**Data on crystals with the rock-salt structure: transverse speed of sound, lattice parameter a and band gap**

For 9 crystals with the rock-salt structure, the transverse speed of sound, lattice parameter a and band gap given here were obtained from rSCAN calculations carried out with VASP.

| crystal | transverse speed of sound (km/s) | a (Å) | band gap (eV) |
|---|---|---|---|
| VN | 5.300 | 4.097 | 0.000 |
| MgO | 6.196 | 4.187 | 5.754 |
| TiN | 6.080 | 4.231 | 0.000 |
| HfN | 3.516 | 4.507 | 0.000 |
| ZrN | 4.710 | 4.582 | 0.000 |
| CaO | 4.930 | 4.795 | 4.196 |
| ZrAs | 3.175 | 5.453 | 0.000 |
| BaO | 2.500 | 5.535 | 2.347 |
| PbS | 2.098 | 5.952 | 0.664 |

- There is a general tendency for the transverse speed of sound to be lower in crystals whose lattice parameter a is larger.
- This is not without exceptions. CaO, whose lattice parameter a of 4.795 Å is larger than that of HfN (4.507 Å), has a transverse speed of sound of 4.930 km/s, which is higher than the 3.516 km/s of HfN.
- The transverse speed of sound is highest for MgO, at 6.196 km/s, and lowest for PbS, at 2.098 km/s.